The table below lists density, Fermi velocity and mean nearest-neighbour distance for 9 crystals of four elements. All values were calculated with AM05 in VASP. Calculations like these do not show whether all of these crystals can be made. Some of them exist only on paper.

| crystal | density (g/cm³) | mean Fermi velocity (×10⁵ m/s) | mean nearest-neighbour distance (Å) |
|---|---|---|---|
| MnNiAgGe (F-43m) | 8.86 | 4.768 | 2.6163 |
| CoNiSiSn (P4mm) | 8.16 | 3.296 | 2.3576 |
| SnGeSiC (Pmm2) | 5.33 | 8.048 | 2.1055 |
| TiAlNiCu (F-43m) | 6.41 | 3.104 | 2.5499 |
| NbAlNiRu (P4mm) | 8.44 | 3.450 | 2.5634 |
| HfTaCN (P4/mmm) | 14.40 | 9.132 | 2.2259 |
| TiInCN (P4/mmm) | 6.81 | 5.323 | 2.2086 |
| InCuAgRh (Pmmm) | 10.61 | 6.918 | 2.7070 |
| NbAlPC (P3m1) | 4.28 | 5.378 | 2.1075 |

InCuAgRh comes out with the largest mean nearest-neighbour distance, 2.7070 Å. At the other end is SnGeSiC, with 2.1055 Å. Crystals with a larger mean nearest-neighbour distance mostly have a higher density as well. It is a tendency, not a strict rule. NbAlNiRu and HfTaCN go against this. NbAlNiRu has the larger mean nearest-neighbour distance, 2.5634 Å against 2.2259 Å. Yet its density is lower, 8.44 g/cm³ against 14.40 g/cm³. HfTaCN and TiInCN have nearly the same mean nearest-neighbour distance, 2.2259 Å and 2.2086 Å. Their density differs clearly, 14.40 g/cm³ against 6.81 g/cm³.